# Computed Fermi velocity and density of states near the Fermi level, crystals that contain germanium

Calculations with LDA in VASP 6.6.1 gave the Fermi velocity and density of states near the Fermi level shown below for 10 crystals that contain germanium. The crystal structures were relaxed beforehand with a different method, PBE. Unlike the other columns, the mean atomic mass is fixed by the formula alone.

| crystal | mean Fermi velocity (×10⁵ m/s) | DOS within 0.2 eV of the Fermi level (states/eV per atom) | mean atomic mass (u) |
|---|---|---|---|
| TiSiGe (Imm2) | 5.54 | 0.54 | 49.53 |
| ScGe (Cmcm) | 4.28 | 0.53 | 58.79 |
| VSiGe (I4mm) | 4.69 | 0.44 | 50.55 |
| SnGeSiC (Pmm2) | 7.94 | 0.29 | 57.86 |
| TaSiGe (I4mm) | 7.46 | 0.29 | 93.89 |
| LiAg2Ge (Heusler) | 9.72 | 0.25 | 73.83 |
| Si2GeC (P3m1) | 5.05 | 0.25 | 35.20 |
| SiGe2Pb (R3m) | 6.24 | 0.16 | 95.14 |
| SiGe2Pb (P3m1) | 4.36 | 0.16 | 95.14 |
| MoSiGe (I4mm) | 4.23 | 0.15 | 65.55 |

For these crystals, the Fermi velocity is not a useful indicator of the density of states near the Fermi level. The extremes of Fermi velocity are 9.72 ×10⁵ m/s for LiAg2Ge and 4.23 ×10⁵ m/s for MoSiGe. The Fermi velocity of ScGe, 4.28 ×10⁵ m/s, is close to that of SiGe2Pb (P3m1), 4.36 ×10⁵ m/s. Their densities of states near the Fermi level differ clearly: 0.53 states/eV per atom against 0.16 states/eV per atom.